### Table of Fermi velocity and net spin moment per atom: crystals of the NiAs type

For this sheet I ran LDA calculations in SIESTA 5.4.2 on 6 crystals of the NiAs type. The table gives the resulting Fermi velocity and net spin moment per atom. The structures used here had already been relaxed with PBEsol.

```
crystal  mean Fermi velocity (×10⁵ m/s)  net moment per atom (μB)
CrTe                                3.6                      1.72
CrAs                                3.6                      1.13
MnAs                                3.2                      1.20
FeAs                                3.1                      0.44
FeSe                                2.6                      0.94
VSe                                 2.4                      1.00
```

In this table CrTe has the largest net spin moment per atom, 1.72 μB, and FeAs the smallest, 0.44 μB. In most cases, the crystal with the higher Fermi velocity also has the larger net spin moment per atom. I note an exception in FeAs and VSe: FeAs has the higher Fermi velocity (3.1 ×10⁵ m/s, against 2.4 ×10⁵ m/s for VSe), while its net spin moment per atom of 0.44 μB is smaller than the 1.00 μB of VSe.